This table holds minimum direct gap, mean nearest-neighbour distance and density of 10 crystals of space group P3m1 that contain oxygen. Each value is an rSCAN result from VASP.

\begin{tabular}{lrrr}
\hline
crystal & minimum direct gap (eV) & mean nearest-neighbour distance (Å) & density (g/cm³) \\
\hline
LaYO3 & 4.869 & 2.3250 & 6.14 \\
La5AlO9 & 3.271 & 2.3048 & 6.31 \\
LaLuO3 & 4.934 & 2.2625 & 8.37 \\
LaInO3 & 2.087 & 2.2580 & 6.92 \\
BaSnCO & 0.691 & 2.2255 & 5.73 \\
LaScO3 & 4.161 & 2.1906 & 5.57 \\
LaAlO3 & 3.321 & 2.0261 & 5.30 \\
ZnCdO2 & 0.406 & 2.0188 & 6.22 \\
MgZnO2 & 2.324 & 1.9676 & 4.30 \\
TiSi2GeO8 & 5.103 & 1.6578 & 2.17 \\
\hline
\end{tabular}

The table shows a tendency: a higher density goes mostly with a larger mean nearest-neighbour distance. LaInO3 and LaYO3 go against this. LaInO3 has the higher density (6.92 g/cm³ against 6.14 g/cm³), yet its mean nearest-neighbour distance is smaller: 2.2580 Å against 2.3250 Å. Of all entries, LaYO3 shows the largest mean nearest-neighbour distance (2.3250 Å) and TiSi2GeO8 the smallest (1.6578 Å).